**A comparison of band gap, density, volume per atom and formation energy across crystals that contain aluminium**

Here we consider 8 crystals that contain aluminium and report their band gap, density, volume per atom and formation energy, which were calculated at the PBEsol+D3(BJ) level with GPAW.

| crystal | structure | band gap (eV) | density (g/cm³) | volume per atom (Å³) | formation energy (eV/atom) |
|---|---|---|---|---|---|
| Al2GaInO6 | R3 | 3.1 | 5.754 | 9.654 | -2.45 |
| AlIn2Sb2As | P3m1 | 0.0 | 5.418 | 29.377 | -0.06 |
| AlIn2Sb2P | P3m1 | 0.0 | 5.170 | 28.433 | -0.06 |
| AlGaIn2As3P | Cm | 0.6 | 5.031 | 24.016 | -0.22 |
| Al3Cu2 | P-3m1 | 0.0 | 4.919 | 14.046 | -0.14 |
| Al2InAsP2 | I-4m2 | 1.4 | 3.803 | 22.242 | -0.34 |
| CsKNaAlH6 | F-43m | 2.3 | 2.831 | 13.376 | -0.33 |
| Al4AsP3 | Amm2 | 1.1 | 2.778 | 20.605 | -0.47 |

Crystals with a higher formation energy tend to have a smaller band gap. Among the departures from this tendency is CsKNaAlH6. Its formation energy of -0.33 eV/atom exceeds the -0.47 eV/atom of Al4AsP3, whereas its band gap (2.3 eV) is larger than the 1.1 eV found for Al4AsP3.